Crystals that contain manganese: volume per atom, Fermi velocity and maximum atomic spin moment

The following table contains the volume per atom, Fermi velocity and maximum atomic spin moment of 7 crystals that contain manganese. None of the values are measured. They were obtained from calculations with PBEsol in Quantum ESPRESSO.

| crystal | structure | volume per atom (Å³) | mean Fermi velocity (×10⁵ m/s) | max. spin moment of an atom (μB) |
|---|---|---|---|---|
| MnRh2Ge | Heusler | 13.47 | 3.83 | 3.609 |
| MnCo3 | P4/mmm | 11.04 | 2.12 | 2.949 |
| MnFeCoPd | Pmmm | 12.67 | 3.24 | 3.416 |
| Mn2AlCu | Pmmm | 12.39 | 3.15 | 2.628 |
| MnFe3 | Cmmm | 10.80 | 3.00 | 2.259 |
| V2MnFe | P4/mmm | 11.37 | 2.58 | 0.700 |
| MnFe | CsCl type | 10.67 | 3.32 | 1.800 |

In this set, MnRh2Ge stands at the top in maximum atomic spin moment, with 3.609 μB, and V2MnFe at the bottom, with 0.700 μB. In general, the volume per atom is larger where the maximum atomic spin moment is larger, with some exceptions. A case that does not fit is that of MnFe3 and V2MnFe. The maximum atomic spin moment is 2.259 μB for MnFe3 and 0.700 μB for V2MnFe, and the volume per atom is 10.80 Å³ and 11.37 Å³, so the crystal with the larger maximum atomic spin moment here has the smaller volume per atom. Averaged over the 4 crystals that contain iron, the maximum atomic spin moment is 2.044 μB. For the remaining crystals the mean is 3.062 μB.